Crystals that contain tantalum: elastic constant C44 and maximum zone-centre phonon frequency without LO shift

Below are 12 crystals that contain tantalum with their elastic constant C44 and maximum zone-centre phonon frequency without LO shift. All values come from PBEsol calculations run in the unnamed plane-wave code.

```
crystal    structure  C44 (GPa)  max. phonon at Γ, no LO shift (cm⁻¹)
TaMo3C4        Pm-3m     144.85                                 627.6
TaCuRhRu        P4mm     107.60                                 232.8
HfTa2C3       I4/mmm     189.37                                 653.3
Ti2TaW5       I4/mmm      63.35                                 287.6
TaB2          P6/mmm     232.86                                 818.1
Ba2TaGaO6      Fm-3m     112.88                                 786.7
Ta2In3          P4/m      63.14                                 179.3
HfTaNb2N4       P4mm      90.67                                 586.6
Ta3VN4         P-6m2     247.04                                 644.1
TiTaGe         P-62m     110.59                                 352.0
Ta6V7           R-3m      57.47                                 352.5
Zr2TaWN2        P4mm      45.42                                 528.9
```

The maximum zone-centre phonon frequency without LO shift is highest for TaB2 and lowest for Ta2In3, with values of 818.1 cm⁻¹ and 179.3 cm⁻¹. Sorting by elastic constant C44 roughly sorts by maximum zone-centre phonon frequency without LO shift too: a higher elastic constant C44 mostly goes with a higher maximum zone-centre phonon frequency without LO shift. An exception appears with TaCuRhRu, whose elastic constant C44 of 107.60 GPa exceeds that of Zr2TaWN2 (45.42 GPa). Its maximum zone-centre phonon frequency without LO shift, 232.8 cm⁻¹, is nevertheless lower than that of Zr2TaWN2, 528.9 cm⁻¹.